**Table of bulk modulus and density for crystals that contain indium**

The 9 crystals that contain indium in the table are listed with their bulk modulus and density. These were obtained from calculations with HSE06 in VASP. Unlike the other columns, the mean atomic mass is fixed by the chemical formula.

```
crystal      structure  bulk modulus (GPa)  density (g/cm³)  mean atomic mass (u)
Ca2InAgSe4       I-42m                38.2              4.0                 77.34
ScInS2            R-3m                52.2              4.1                 55.97
CaMgInAgSe4        I-4                42.4              4.3                 75.37
Mg2InAgSe4       I-42m                49.0              4.5                 73.40
InCdPS             R3m                64.8              4.7                 72.57
InP           wurtzite                67.0              4.7                 72.90
GaInCdSiAs4        I-4                66.9              5.3                 78.09
In2CdSiAs4       I-42m                60.3              5.3                 83.73
MgZrInIr         F-43m               144.4              9.9                105.64
```

In most cases, a crystal whose bulk modulus is higher also has a higher density. An exception: InP, with a higher bulk modulus than In2CdSiAs4 (67.0 GPa against 60.3 GPa), has a density of 4.7 g/cm³, which is lower than the 5.3 g/cm³ of In2CdSiAs4.